For 12 crystals of space group P3m1, the table reports the lattice parameter a, minimum direct gap and density as calculated with RPBE+D3 in GPAW.

```
crystal      a (Å)  minimum direct gap (eV)  density (g/cm³)
CuAg2Br2Cl  3.9588                     0.23              6.0
SiSnC2      3.3348                     2.17              5.3
SnPbP2      4.0656                     0.73              5.0
GePbP2      3.8600                     0.28              5.0
Ga4TeSe3    3.9112                     0.48              5.0
Ga4TeSe2S   3.8719                     0.68              4.7
SiPbP2      3.7656                     0.80              4.6
Si2SnC3     3.2554                     1.69              4.6
Na2CuBr2Cl  4.1131                     1.54              3.6
Mg2PI       4.0244                     2.26              3.4
Mg2PBr      3.9486                     1.93              2.9
Mg2PCl      3.9163                     1.87              2.2
```

Na2CuBr2Cl shows the largest lattice parameter a in the table, at 4.1131 Å, while Si2SnC3 shows the smallest lattice parameter a, at 3.2554 Å. The table reveals no clear link between the lattice parameter a and the density.